Crystals that contain cobalt: longitudinal speed of sound, mean nearest-neighbour distance and transverse speed of sound

This page lists the longitudinal speed of sound, mean nearest-neighbour distance and transverse speed of sound of 13 crystals that contain cobalt. I calculated all values with SevenNet-l3i5 in SevenNet 0.13.0.

| crystal | longitudinal speed of sound (km/s) | mean nearest-neighbour distance (Å) | transverse speed of sound (km/s) |
|---|---|---|---|
| TiAl6Co6 (P6/mmm) | 6.8 | 2.46 | 3.55 |
| Co3Ni5 (P2/m) | 6.2 | 2.46 | 3.37 |
| Co3Ni4Cu (P2/m) | 6.0 | 2.46 | 3.14 |
| Fe2CoNi2 (P4/m) | 5.9 | 2.47 | 2.95 |
| CoCu (R-3m) | 5.8 | 2.50 | 2.81 |
| Co5Rh (C2/m) | 5.7 | 2.45 | 2.93 |
| ZrCoP (P-62m) | 5.7 | 2.47 | 2.39 |
| CoCu (Cm) | 5.7 | 2.46 | 2.69 |
| CoNi2IrSi8 (P2/m) | 5.5 | 2.33 | 2.03 |
| Hf6Co3NiSi6 (Cm) | 5.2 | 2.45 | 2.61 |
| MnCoNi3Pd3 (Pmm2) | 5.1 | 2.56 | 2.66 |
| Co2CuPt (P2/m) | 4.9 | 2.56 | 2.28 |
| BaCoCuAs2 (I-4m2) | 3.5 | 2.60 | 1.65 |

On the whole, longitudinal speed of sound rises with transverse speed of sound in this table, with some exceptions. One exception is MnCoNi3Pd3: its transverse speed of sound is higher than that of ZrCoP (2.66 km/s against 2.39 km/s), yet its longitudinal speed of sound is lower (5.1 km/s against 5.7 km/s).